**Crystals that contain nitrogen: density and volume per atom**

We calculated the density and volume per atom of 9 crystals that contain nitrogen with optB88-vdW. The calculations used VASP. The table gives the results. The column for mean atomic mass is derived from the formula rather than calculated.

| crystal | density (g/cm³) | volume per atom (Å³) | mean atomic mass (u) |
|---|---|---|---|
| TaN (zinc blende) | 12.00 | 13.49 | 97.48 |
| Hf4TiN5 (R-3m) | 12.26 | 11.27 | 83.19 |
| TaNbN2 (P-6m2) | 11.43 | 10.96 | 75.47 |
| HfNbN2 (P-6m2) | 10.78 | 11.53 | 74.85 |
| TiMoN2 (P312) | 7.20 | 9.90 | 42.96 |
| GaN (P-6m2) | 5.03 | 13.81 | 41.87 |
| AlIn2BN4 (Cm) | 5.72 | 11.73 | 40.43 |
| AgNO2 (Imm2) | 4.76 | 13.43 | 38.47 |
| Ti2CN (P-6m2) | 4.35 | 11.63 | 30.44 |

Mean atomic mass and density mostly rise together. A higher mean atomic mass usually comes with a higher density. TaN and Hf4TiN5 go against this trend. The mean atomic mass of TaN is higher (97.48 u against 83.19 u). Yet its density is lower: 12.00 g/cm³ against 12.26 g/cm³. The density ranges from 4.35 g/cm³ for Ti2CN to 12.26 g/cm³ for Hf4TiN5.